## Volume per atom and Young's modulus of crystals that contain titanium

Using UPET 0.3.1 at the PET-OMAD-S level, the volume per atom and Young's modulus were computed for 9 crystals that contain titanium, and the table below reports them.

```json
[
  {"crystal": "ZrTi2W3N6 (P3m1)", "volume per atom (Å³)": 10.11, "Young's modulus (GPa)": 485.15},
  {"crystal": "TiNb7N8 (Cmmm)", "volume per atom (Å³)": 10.37, "Young's modulus (GPa)": 351.77},
  {"crystal": "Hf2TiMoN4 (R3m)", "volume per atom (Å³)": 10.49, "Young's modulus (GPa)": 289.83},
  {"crystal": "TiTa2NbSi8 (C222)", "volume per atom (Å³)": 14.23, "Young's modulus (GPa)": 287.17},
  {"crystal": "TiTaSi2Ge2 (F222)", "volume per atom (Å³)": 14.88, "Young's modulus (GPa)": 259.58},
  {"crystal": "TiW4 (I4/m)", "volume per atom (Å³)": 15.62, "Young's modulus (GPa)": 247.08},
  {"crystal": "ZrTi3Ni4Sn4 (P-43m)", "volume per atom (Å³)": 17.33, "Young's modulus (GPa)": 175.87},
  {"crystal": "Hf3TiNi4Sn4 (P-43m)", "volume per atom (Å³)": 18.02, "Young's modulus (GPa)": 174.99},
  {"crystal": "ZrTi3Si4 (Pmmm)", "volume per atom (Å³)": 14.98, "Young's modulus (GPa)": 111.35}
]
```

Across the table, crystals with a larger volume per atom mostly have a lower Young's modulus, although the link is not strict. The comparison between ZrTi3Ni4Sn4 and ZrTi3Si4 departs from this pattern, since ZrTi3Ni4Sn4 has the larger volume per atom, 17.33 Å³ against 14.98 Å³, while its Young's modulus is higher, 175.87 GPa against 111.35 GPa. Of the crystals in the table, Hf3TiNi4Sn4 has the largest volume per atom, at 18.02 Å³, and ZrTi2W3N6 the smallest volume per atom, at 10.11 Å³. A mean volume per atom of 10.32 Å³ is found for the 3 crystals that contain nitrogen, and one of 15.84 Å³ for the remaining crystals.